**Calculated mean nearest-neighbour distance and density for crystals of space group Cm**

This table covers 11 crystals of space group Cm. It gives their mean nearest-neighbour distance and density, calculated with r2SCAN. The program was VASP 6.6.1. Unlike the other columns, the mean atomic mass follows from the formula.

```
crystal      mean nearest-neighbour distance (Å)  density (g/cm³)  mean atomic mass (u)
Zr3W3C5                                   2.1228             10.6                    80
Zr2Zn5Pd5                                 2.5923              9.0                    87
Ru3Te5Se                                  2.5935              8.1                   113
Al6Ni3PtRu2                               2.5117              8.0                    61
InAlSb2                                   2.8469              6.3                    96
Y3Sc3AlN7                                 2.2145              5.0                    38
MgSiGeSnN4                                1.8455              4.9                    37
TiSn3Se4S4                                2.5516              4.7                    71
CuAgGeS3                                  2.2787              4.7                    57
Al2Ga2InP5                                2.3786              3.6                    46
Mg4Te3S                                   2.6277              3.5                    64
```

InAlSb2 has the largest mean nearest-neighbour distance in the table, 2.8469 Å. MgSiGeSnN4 has the smallest mean nearest-neighbour distance, 1.8455 Å. In most cases a larger mean nearest-neighbour distance goes with a higher mean atomic mass. This is a tendency, not a law.

Not every pair fits. For Al6Ni3PtRu2 the mean nearest-neighbour distance is 2.5117 Å and the mean atomic mass is 61 u. For Zr3W3C5 they are 2.1228 Å and 80 u. The mean atomic mass of Al6Ni3PtRu2 is lower, although its mean nearest-neighbour distance is larger. Likewise, the mean nearest-neighbour distance of Mg4Te3S, 2.6277 Å, is larger than that of Zr2Zn5Pd5, 2.5923 Å. The mean atomic mass of Mg4Te3S is lower, however: 64 u compared with 87 u. The mean nearest-neighbour distance is almost equal for Ru3Te5Se (2.5935 Å) and Mg4Te3S (2.6277 Å). The mean atomic mass is not: 113 u against 64 u.